What the table holds is the volume per atom, density and band gap of 13 crystals that contain sulfur, and every value comes from a PBEsol calculation run in VASP.

| crystal | volume per atom (Å³) | density (g/cm³) | band gap (eV) |
|---|---|---|---|
| V2S5 (I4/mmm) | 28.29 | 2.2 | 0.00 |
| CaZnS2 (Pmmn) | 19.13 | 3.7 | 2.14 |
| Sc2FeSO3 (P-6m2) | 14.28 | 3.8 | 0.00 |
| WMoS6 (P4/mmm) | 24.89 | 3.9 | 0.00 |
| InBSF4 (F-43m) | 12.42 | 4.5 | 0.00 |
| Sn4TeSe2S5 (Cm) | 25.10 | 5.1 | 0.00 |
| ZrCu2PbS4 (Pm) | 19.37 | 5.9 | 0.28 |
| LiAuS2 (Pnnm) | 18.71 | 5.9 | 0.95 |
| ZrHf3S8 (P-4m2) | 19.74 | 6.2 | 0.57 |
| PtSn3Se7S (Cm) | 25.35 | 6.2 | 0.24 |
| GePb2Se2S (Immm) | 25.35 | 7.4 | 0.00 |
| Hg5PbSe4S2 (Cm) | 28.64 | 7.7 | 0.00 |
| W5S8 (C2/m) | 16.72 | 9.0 | 0.00 |

Of all the crystals here, Hg5PbSe4S2 gives the largest volume per atom, 28.64 Å³, and InBSF4 the smallest volume per atom, 12.42 Å³. Here the volume per atom doesn't say much about the density, and the two don't line up in any clear way. Here the relation is simple. Density equals mean atomic mass over volume per atom, and with u and Å³ the factor 1.6605 converts the result to g/cm³. Here the method is PBEsol, and its band gaps are usually smaller than measured ones.